The table lists 9 crystals of space group C2/m that contain chlorine together with their band gap and density. All values were calculated with PBE in GPAW.

```
crystal,band gap (eV),density (g/cm³)
Na3Ag2Cl5,2.5,3.400
Bi4PClO4,0.5,8.241
Li12IBr2Cl9,4.4,2.571
K4NaCl5,5.0,1.964
Li12I2BrCl9,3.9,2.668
Li2Au3Cl6,0.0,4.969
Na5I2Cl3,3.5,2.843
Cs2BrCl,4.4,3.354
LiAg3Cl4,1.5,4.671
```

The largest band gap in the table belongs to K4NaCl5, at 5.0 eV. The smallest belongs to Li2Au3Cl6, at 0.0 eV. Next we compare the density with the band gap. Crystals with a higher density mostly have a smaller band gap. An example against the trend is Cs2BrCl compared with Li12I2BrCl9. With 3.354 g/cm³ against 2.668 g/cm³, Cs2BrCl has the higher density. Its band gap, however, is larger: 4.4 eV against 3.9 eV. Some crystals here contain bromine, namely 3 of them. Their band gap averages 4.2 eV. The rest average 2.2 eV.